The table below lists the formation energy, lattice parameter a and minimum optical phonon frequency of 7 crystals with the cubic Laves structure. I calculated all values with PET-OMat-S in UPET.

| crystal | formation energy (eV/atom) | a (Å) | min. optical phonon at Γ (cm⁻¹) |
|---|---|---|---|
| Hg2Bi | 0.2281 | 8.675 | -42.57 |
| ZrCd2 | -0.0287 | 8.042 | 23.17 |
| SrRh2 | -0.2266 | 7.762 | 66.53 |
| SrIr2 | -0.2603 | 7.751 | -29.28 |
| CaPd2 | -0.7054 | 7.740 | 64.43 |
| SrCo2 | 0.3827 | 7.461 | -62.74 |
| YNi2 | -0.4280 | 7.163 | 122.55 |

The formation energy ranges from -0.7054 eV/atom for CaPd2 to 0.3827 eV/atom for SrCo2. Crystals with a higher minimum optical phonon frequency mostly have a lower formation energy. The tendency does not hold for ZrCd2 and SrIr2. The minimum optical phonon frequency of ZrCd2 is 23.17 cm⁻¹ and that of SrIr2 is -29.28 cm⁻¹, but the formation energy of ZrCd2, -0.0287 eV/atom, is higher than the -0.2603 eV/atom of SrIr2. The series SrCo2 0.3827 eV/atom, SrRh2 -0.2266 eV/atom, SrIr2 -0.2603 eV/atom differs in a single element, taken from successive rows of one group, and the formation energy shrinks from each member to the next. I follow the usual convention here and write imaginary phonon frequencies as negative numbers. Any negative value in the table therefore marks a structure that is not stable in this form.